### Computed band gap and elastic constant C11 for crystals that contain caesium

The band gap and elastic constant C11 of 9 crystals that contain caesium fill the table below. None of these numbers is measured. SIESTA computes them all with AM05. Calculations like these say nothing about whether each crystal can be made, and some of the crystals are purely theoretical.

```
crystal    structure  band gap (eV)  C11 (GPa)
CsLiWO4        F-43m          4.764         42
CsK2P        Heusler          1.161         27
CsI        CsCl type          3.882         24
Cs2PtF6        Fm-3m          2.740         23
Cs2CrF6        Fm-3m          0.000         23
CsLiCrO4       F-43m          2.936         38
CsLiMoO4       F-43m          4.331         40
CsMg4As2P     P4/mmm          1.401         82
CsPbIF2       P4/mmm          1.979         68
```

This set of crystals reveals no clear connection between the band gap and the elastic constant C11. In the series CsLiCrO4 38 GPa, CsLiMoO4 40 GPa, CsLiWO4 42 GPa, only one element changes, moving down a group of the periodic table, and the elastic constant C11 rises at every step.